# Crystals of space group Pmm2: lattice parameter a and estimated Vickers hardness

Calculated quantities: lattice parameter a and estimated Vickers hardness. Set: 10 crystals of space group Pmm2. Method: MACE-MPA-0. Program: MACE.

| crystal | a (Å) | estimated Vickers hardness (GPa) |
|---|---|---|
| GaIn3SbAs3 | 4.38 | 3.1 |
| Al3B3AsP5 | 3.50 | 6.2 |
| Si11Ge | 3.88 | 7.3 |
| GaIn5N6 | 3.51 | 7.8 |
| Al2In2SbAs2P | 4.21 | 4.1 |
| GaIn3As4 | 4.30 | 3.4 |
| Al2GaIn3Sb3As3 | 4.34 | 3.4 |
| Al4As3P | 4.00 | 5.7 |
| Al2GaInSb4 | 4.46 | 3.5 |
| AlInSbP | 4.21 | 3.9 |

A higher estimated Vickers hardness is mostly accompanied by a smaller lattice parameter a. The tendency does not hold for Al2GaInSb4 compared with GaIn3As4. Although the estimated Vickers hardness of Al2GaInSb4 is higher (3.5 GPa against 3.4 GPa), its lattice parameter a, 4.46 Å, is larger than the 4.30 Å of GaIn3As4.